**A survey of crystals of space group Pnma: computed effective electron mass, volume per atom and density**

For 9 crystals of space group Pnma, the effective electron mass, volume per atom and density listed in the table are results of calculations carried out with Quantum ESPRESSO at the PBE level.

```
crystal  electron mass (mₑ)  volume per atom (Å³)  density (g/cm³)
WPb2O5                 0.80                  14.9            9.431
ZrPbS3                 0.85                  25.1            5.227
In2SiO5                0.30                  13.8            5.078
Sc2PbS4                0.70                  21.9            4.615
Ga2SiO5                0.34                  11.7            4.383
CaSeO3                 1.68                  15.0            3.707
Al2SiO5                0.42                  10.7            3.132
MgCO3                  1.84                  10.0            2.805
CaCO3                  1.42                  12.9            2.585
```

Taken together, the entries show the volume per atom growing with the density in most cases, so that a higher density mostly goes with a larger volume per atom. A counterexample is provided by WPb2O5, whose density is higher than that of Sc2PbS4 (9.431 g/cm³ against 4.615 g/cm³) while its volume per atom is smaller (14.9 Å³ against 21.9 Å³). Density follows directly from two quantities, the mean atomic mass and the volume per atom: dividing the former, in u, by the latter, in Å³, and multiplying by 1.6605 yields the density in g/cm³. CaCO3 has the lowest density in the table, 2.585 g/cm³, whereas that of WPb2O5, 9.431 g/cm³, is the highest.